For 12 crystals that contain oxygen, the minimum direct gaps were calculated with PW91. The calculations were done in Quantum ESPRESSO 7.5. The table shows the results. The structures used here come from an earlier relaxation with PBEsol. The calculations did not produce the mean atomic mass. It was worked out from the formula.

```
crystal      structure  minimum direct gap (eV)  mean atomic mass (u)
ScAlIn2O6           R3                    2.647                  39.8
HfO2          P4_2/nmc                    4.829                  70.2
Rb4KNaAu2O2     P4/mmm                    0.490                  83.0
KLaHfTiO6        F-43m                    2.476                  50.0
HfSnO4          I4_1/a                    3.160                  60.2
TaVO5             I4mm                    0.196                  44.6
Ta2O5             Cmmm                    2.860                  63.1
BeO           wurtzite                    7.710                  12.5
Hf2TiSnO8         Immm                    1.954                  54.3
KScTi2O6         I-42m                    2.082                  27.6
TiO2          P4_2/nmc                    2.527                  26.6
BaSrTi2O6           Cm                    2.353                  41.7
```

There is no obvious pattern linking the minimum direct gap to the mean atomic mass in these data. Of all crystals in the table, BeO has the largest minimum direct gap, at 7.710 eV. TaVO5 has the smallest minimum direct gap, at 0.196 eV.